**Crystals that contain aluminium compared by degree of spin polarisation near the Fermi level, mean nearest-neighbour distance and density**

Calculations with PBEsol in the unnamed plane-wave code gave the degree of spin polarisation near the Fermi level, mean nearest-neighbour distance and density of the 8 crystals that contain aluminium in this table.

```
crystal            degree of spin polarisation (%)  mean nearest-neighbour distance (Å)  density (g/cm³)
Al3Co3Ni2 (P4mm)                                50                                 2.39            6.728
AlCo3Ni4 (P2/m)                                 66                                 2.41            8.536
Al4CoNi3 (P4/mmm)                                9                                 2.47            6.120
Al4CoAs4Se (R3m)                                13                                 2.41            4.152
AlCoAg2 (R-3m)                                  56                                 2.73            8.422
Al3Fe4 (I4/mmm)                                 20                                 2.46            5.944
AlNi7 (I4/mmm)                                  68                                 2.44            8.558
Ti2Al3Co3 (R3m)                                 33                                 2.57            5.297
```

At 68 %, the degree of spin polarisation near the Fermi level of AlNi7 is the highest. At 9 %, that of Al4CoNi3 is the lowest. Crystals with a higher degree of spin polarisation near the Fermi level mostly have a higher density. The tendency does not hold for Ti2Al3Co3 against Al4CoNi3. With a degree of spin polarisation near the Fermi level of 33 % against 9 %, Ti2Al3Co3 still has a density of 5.297 g/cm³, which is lower than the 6.120 g/cm³ of Al4CoNi3.